### A comparison of minimum direct gap and effective electron mass in crystals that contain bismuth

The table gives calculated values of the minimum direct gap and effective electron mass for 15 crystals that contain bismuth. The calculations were done in VASP with PBEsol.

| crystal | structure | minimum direct gap (eV) | electron mass (mₑ) |
|---|---|---|---|
| K2BiSbO4 | C2 | 1.617 | 0.629 |
| KPb2BiO6 | I-42m | 1.018 | 2.415 |
| Cs2TlBiCl6 | Fm-3m | 1.754 | 0.273 |
| HfRhBi | half-Heusler | 0.302 | 0.122 |
| NaBiO3 | R-3 | 1.358 | 0.350 |
| BaSrScBiO6 | R3 | 1.992 | 0.602 |
| BiSbSe3 | C2 | 0.608 | 0.173 |
| Na2BiSbO6 | R3 | 0.730 | 0.691 |
| Sr2TaBiO6 | C2/m | 2.455 | 0.478 |
| LiBiTe2 | R-3m | 1.036 | 0.153 |
| AlGaBi2O6 | P-6m2 | 1.598 | 0.278 |
| Ba2ScBiO6 | R-3 | 1.888 | 0.541 |
| BaLaBiH8 | C2 | 1.407 | 0.590 |
| LaAl2BiO6 | P-3m1 | 2.472 | 0.458 |
| LaAl2BiO6 | Fm-3m | 2.159 | 0.244 |

For this set of crystals, the effective electron mass does not follow the minimum direct gap in any obvious way.